The table below lists the work function and net spin moment per atom of 8 films that contain tin, all calculated with PBE in CP2K 2026.2. All calculations start from structures relaxed with PBEsol.

| crystal | crystal structure | film | work function (eV) | net moment per atom (μB) |
|---|---|---|---|---|
| CoSn(10-10) | P6/mmm | 10.5 Å | 4.264 | 0.000 |
| Ti3Sn(110) | Fm-3m | 4.6 Å | 4.083 | 0.137 |
| MnSn2(101) | I4/mcm | 10.3 Å | 4.340 | 0.839 |
| MnNi2Sn(110) | Heusler | 6.3 Å | 4.275 | 1.131 |
| Mn3Sn(0001) | P6_3/mmc | 6.4 Å | 4.036 | 1.631 |
| Fe6SiSn(0001) | – | 8 Å, Si at the surface | 4.497 | 1.752 |
| GaFe6Sn(0001) | – | 8 Å, Ga at the surface | 4.643 | 1.767 |
| Fe3Sn(0001) | – | 8 Å, Sn at the surface | 4.505 | 1.768 |

The largest net spin moment per atom in the table belongs to Fe3Sn(0001) (1.768 μB), and the smallest to CoSn(10-10) (0.000 μB). There is a general tendency for the work function to increase along with the net spin moment per atom, with some departures from it.

A case that does not fit is the comparison of Mn3Sn(0001) (net spin moment per atom 1.631 μB, work function 4.036 eV) with CoSn(10-10) (net spin moment per atom 0.000 μB, work function 4.264 eV), where the larger net spin moment per atom is accompanied by a smaller work function. For the 3 entries that contain iron, the net spin moment per atom averages 1.762 μB. The corresponding mean for the other entries is 0.748 μB.